## Results for crystals with the zinc-blende structure: density, maximum zone-centre phonon frequency without LO shift and mean nearest-neighbour distance

For this report I calculated the density, maximum zone-centre phonon frequency without LO shift and mean nearest-neighbour distance of 10 crystals with the zinc-blende structure with PET-OMAD-S, using UPET 0.3.1, and the results are collected in the table. The mean atomic mass follows from the formula of each crystal and was not obtained from the calculations.

| crystal | density (g/cm³) | max. phonon at Γ, no LO shift (cm⁻¹) | mean atomic mass (u) | mean nearest-neighbour distance (Å) |
|---|---|---|---|---|
| GePb | 7.352 | 180.12 | 140 | 2.738 |
| PtGe | 10.456 | 236.22 | 134 | 2.399 |
| HgS | 7.626 | 169.45 | 116 | 2.543 |
| InAs | 5.572 | 208.92 | 95 | 2.638 |
| MgTe | 3.783 | 235.95 | 76 | 2.787 |
| InP | 4.763 | 294.91 | 73 | 2.546 |
| TiGe | 4.170 | 258.32 | 60 | 2.498 |
| AlAs | 3.695 | 349.77 | 51 | 2.459 |
| CoN | 6.569 | 622.31 | 36 | 1.816 |
| BP | 3.008 | 791.85 | 21 | 1.957 |

At the top of the range for mean nearest-neighbour distance is MgTe with 2.787 Å, and at the bottom is CoN with 1.816 Å. When I compared the maximum zone-centre phonon frequency without LO shift with the mean nearest-neighbour distance, a higher maximum zone-centre phonon frequency without LO shift was most of the time linked to a smaller mean nearest-neighbour distance. For MgTe and HgS, the relation is reversed. The maximum zone-centre phonon frequency without LO shift of MgTe is higher (235.95 cm⁻¹ against 169.45 cm⁻¹), but its mean nearest-neighbour distance is larger (2.787 Å against 2.543 Å). Likewise, InP has a higher maximum zone-centre phonon frequency without LO shift than PtGe (294.91 cm⁻¹ and 236.22 cm⁻¹), while the mean nearest-neighbour distance I calculated for InP, 2.546 Å, is larger than the 2.399 Å I got for PtGe.